This table contains calculated values of the minimum direct gap, electron affinity and energy above the bulk for 8 sheets that contain sulfur. The calculations were made with rVV10 in Quantum ESPRESSO.

| crystal | form | minimum direct gap (eV) | electron affinity (eV) | energy above the bulk (J/m²) |
|---|---|---|---|---|
| Ge2SeS | single layer | 1.4 | 3.445 | 0.5 |
| SnS | 3 layers | 1.4 | 3.594 | 0.6 |
| GeS | 4 layers | 1.4 | 3.724 | 0.6 |
| MoS2 | single layer | 1.6 | 4.475 | 0.5 |
| PdS2 | 2 layers | 1.2 | 4.733 | 0.5 |
| PtGeSe2S2 | 2 layers | 1.1 | 4.998 | 0.5 |
| GeSnBi4S8 | single layer | 1.0 | 5.419 | 0.4 |
| HfS2 | 2 layers | 1.2 | 5.991 | 0.4 |

The electron affinity mostly decreases as the minimum direct gap increases. This does not hold for MoS2 and Ge2SeS. The minimum direct gap of MoS2 is larger, 1.6 eV against 1.4 eV, while its electron affinity is larger, 4.475 eV against 3.445 eV. MoS2 has the largest minimum direct gap of the table, 1.6 eV, and GeSnBi4S8 the smallest, 1.0 eV.